## Crystals that contain indium: shear modulus, mean nearest-neighbour distance and minimum optical phonon frequency

This table gathers 9 crystals that contain indium and gives the shear modulus, mean nearest-neighbour distance and minimum optical phonon frequency of each, as MACE-MPA-0+D3(BJ) predicts them in MACE.

```
crystal      structure  shear modulus (GPa)  mean nearest-neighbour distance (Å)  min. optical phonon at Γ (cm⁻¹)
Al3InO6            R-3                 95.3                                 1.89                           165.89
Y2Al2InN5          R3m                 80.3                                 2.23                            68.87
MgGaInO4          Imma                 67.6                                 2.03                            87.72
ScInO3          Pmn2_1                 52.8                                 2.15                            41.56
In7BAs2P6           Pm                 25.9                                 2.43                            37.43
In3SbP2             Cc                 22.9                                 2.59                            43.20
GaIn3Bi2As2      P-4m2                 15.5                                 2.70                            34.51
InSb3Te4Se2         Cm                 13.8                                 2.88                            40.56
In3BiTe5Se          Cm                 12.6                                 2.91                            19.95
```

The shear modulus ranges from 12.6 GPa for In3BiTe5Se up to 95.3 GPa for Al3InO6. Crystals with a larger mean nearest-neighbour distance mostly have a lower shear modulus. The trend does not hold for Y2Al2InN5 and MgGaInO4. The mean nearest-neighbour distance of Y2Al2InN5 (2.23 Å) exceeds that of MgGaInO4 (2.03 Å), while the shear modulus of Y2Al2InN5 (80.3 GPa) is higher than the 67.6 GPa of MgGaInO4. The 3 crystals that contain oxygen have a mean shear modulus of 71.9 GPa, while the others average 28.5 GPa. Whether every one of these crystals can be made is a question such calculations leave open. Some exist only on paper.